Debye temperature, bulk modulus and Poisson's ratio calculated for crystals that contain germanium

Using the unnamed code, the Debye temperature, bulk modulus and Poisson's ratio were calculated at the PBEsol level for 14 crystals that contain germanium, and the values are summarised in the following table.

\begin{tabular}{lrrrr}
\hline
crystal & structure & elastic Debye temperature (K) & bulk modulus (GPa) & Poisson's ratio \\
\hline
Mo2SiGe & Cmmm & 364.17 & 199.83 & 0.367 \\
Nb5MnGe2 & P-4m2 & 436.30 & 198.23 & 0.293 \\
TiMnIrGe & F-43m & 429.59 & 243.80 & 0.307 \\
HfGeN2 & R3m & 330.74 & 164.58 & 0.367 \\
Si6GeSnO16 & C2 & 407.59 & 13.40 & -0.113 \\
Ge11Pb & P3m1 & 283.39 & 61.36 & 0.258 \\
CuGe2As3 & Cc & 300.91 & 71.82 & 0.289 \\
ZnGeSbP & I2\_12\_12\_1 & 302.79 & 64.09 & 0.268 \\
Ba2ZrGeO6 & P4/mmm & 555.13 & 163.28 & 0.233 \\
Ti4Pt4Si3Ge & P-43m & 360.81 & 176.47 & 0.322 \\
Hf3TaSiGe & Aem2 & 372.31 & 162.87 & 0.223 \\
LiLaGe & P6\_3mc & 312.56 & 55.59 & 0.219 \\
BaAlGe & P-6m2 & 300.34 & 47.68 & 0.196 \\
SiGe3Sn2 & P3m1 & 292.74 & 59.05 & 0.250 \\
\hline
\end{tabular}

The highest bulk modulus in the table is that of TiMnIrGe (243.80 GPa), and the lowest is that of Si6GeSnO16 (13.40 GPa). The Poisson's ratio and the bulk modulus broadly increase together across the table. The comparison of Ge11Pb with Hf3TaSiGe runs counter to this trend. Although Ge11Pb has the higher Poisson's ratio of the two (0.258 against 0.223), its bulk modulus is lower (61.36 GPa against 162.87 GPa). The same holds for ZnGeSbP relative to Ba2ZrGeO6. Although the Poisson's ratio of ZnGeSbP (0.268) is higher than that of Ba2ZrGeO6 (0.233), the bulk modulus of ZnGeSbP (64.09 GPa) is lower than that of Ba2ZrGeO6 (163.28 GPa). Although their Poisson's ratios are nearly equal, at 0.293 for Nb5MnGe2 and 0.289 for CuGe2As3, the two crystals differ markedly in bulk modulus: 198.23 GPa against 71.82 GPa.